Below are 13 films with (100) faces that contain oxygen with their maximum atomic spin moment and mean nearest-neighbour distance. All values come from PBEsol calculations run in Quantum ESPRESSO 7.5.

| crystal | crystal structure | film | max. spin moment of an atom (μB) | mean nearest-neighbour distance (Å) |
|---|---|---|---|---|
| TaCrO4(100) | Cmmm | 12.9 Å | 2.246 | 1.9088 |
| MoO2(100) | P4_2/mnm | 11.5 Å | 0.698 | 1.9394 |
| TaVO4(100) | Cmmm | 13.1 Å | 1.367 | 1.9120 |
| CaMnO3(100) | Pnma | 10.6 Å | 2.252 | 1.9150 |
| SrFe2O3(100) | Cmmm | 5.8 Å | 3.020 | 1.9967 |
| NbVO4(100) | Imm2 | 3.9 Å | 1.109 | 1.8307 |
| Cr2SO3(100) | – | 9 Å, S at the surface | 1.879 | 1.8904 |
| VSnO4(100) | Cmmm | 13.0 Å | 0.756 | 1.9000 |
| MgCo3O4(100) | C2/m | 9.5 Å | 2.440 | 1.9575 |
| NbCrO4(100) | I-4m2 | 5.8 Å | 2.172 | 1.8862 |
| BaFe2S2O(100) | Pmmn | 3.8 Å | 2.307 | 2.0363 |
| VGeO4(100) | Cmmm | 6.3 Å | 0.700 | 1.8088 |
| YMnO3(100) | Pnma | 5.6 Å | 2.956 | 1.9413 |

The maximum atomic spin moment mostly follows the mean nearest-neighbour distance. A crystal whose mean nearest-neighbour distance is larger usually also has a larger maximum atomic spin moment. An exception appears with MoO2(100), whose mean nearest-neighbour distance of 1.9394 Å exceeds that of NbCrO4(100) (1.8862 Å). Its maximum atomic spin moment, 0.698 μB, is nevertheless smaller than that of NbCrO4(100), 2.172 μB. With a mean nearest-neighbour distance of 1.9394 Å for MoO2(100) and 1.9413 Å for YMnO3(100), the two are close in mean nearest-neighbour distance, yet their maximum atomic spin moments differ clearly: 0.698 μB against 2.956 μB.